**Screening of crystals of space group P-4m2 that contain sulfur: minimum direct gaps**

The table below lists the minimum direct gaps of 6 crystals of space group P-4m2 that contain sulfur, calculated with r2SCAN in GPAW 26.7.0. Structural relaxation was carried out beforehand with a different method, PBEsol. The column for mean atomic mass is derived from the chemical formulae rather than from the calculations.

```
crystal  minimum direct gap (eV)  mean atomic mass (u)
KLiH2S2                     3.69                    19
ZrSO                        1.73                    46
MgHgS2                      1.63                    72
Cd2SeS                      1.25                    84
ZnBeS2                      3.61                    35
ZrHfS4                      1.23                    66
```

Of all entries, KLiH2S2 has the largest minimum direct gap and ZrHfS4 the smallest minimum direct gap, at 3.69 eV and 1.23 eV respectively. For most pairs of crystals in the table, the one with the higher mean atomic mass has the smaller minimum direct gap. MgHgS2 and ZrHfS4 go against this tendency. MgHgS2 has the higher mean atomic mass of the two (72 u against 66 u). Yet its minimum direct gap is larger: 1.63 eV against 1.23 eV.